We calculated the bulk modulus, mean nearest-neighbour distance and shear modulus of 11 crystals that contain lanthanum. The method was PET-MAD-S 1.6, and the program was UPET. The results fill the table below. The mean atomic mass is not a calculated result. It follows directly from each formula.

| crystal | bulk modulus (GPa) | mean nearest-neighbour distance (Å) | shear modulus (GPa) | mean atomic mass (u) |
|---|---|---|---|---|
| La4H3N3 (P2/m) | 73.81 | 2.4493 | 32 | 60.1 |
| LaTiSi2 (Pmn2_1) | 88.45 | 2.6366 | 59 | 60.7 |
| BaLaMg4 (F-43m) | 30.77 | 3.3703 | 18 | 62.2 |
| NaLaZn2Cd2P4 (Pm) | 58.64 | 2.6031 | 28 | 64.1 |
| LaYCF (R3m) | 73.61 | 2.5402 | 51 | 64.7 |
| La2Se2S (P-6m2) | 46.48 | 2.9165 | 10 | 93.6 |
| CaLaSn (P6_3/mmc) | 45.38 | 3.2879 | 29 | 99.2 |
| La2Al3Ga3Pt4 (P6/mmm) | 107.04 | 2.7092 | 51 | 112.4 |
| La2CdPd4Pb (P-3m1) | 80.76 | 2.8815 | 25 | 127.9 |
| La3Ag3AuSn4 (Cm) | 63.63 | 2.9250 | 33 | 128.4 |
| La3Pt3Sb4 (I-43d) | 68.90 | 2.8774 | 31 | 148.9 |

LaTiSi2 has the highest shear modulus in the table, at 59 GPa. La2Se2S has the lowest, at 10 GPa. In most cases, the crystal with the higher shear modulus also has the higher bulk modulus. The tendency does not hold for La3Ag3AuSn4 and La2CdPd4Pb. With 33 GPa against 25 GPa, La3Ag3AuSn4 has the higher shear modulus, but with 63.63 GPa against 80.76 GPa, its bulk modulus is lower.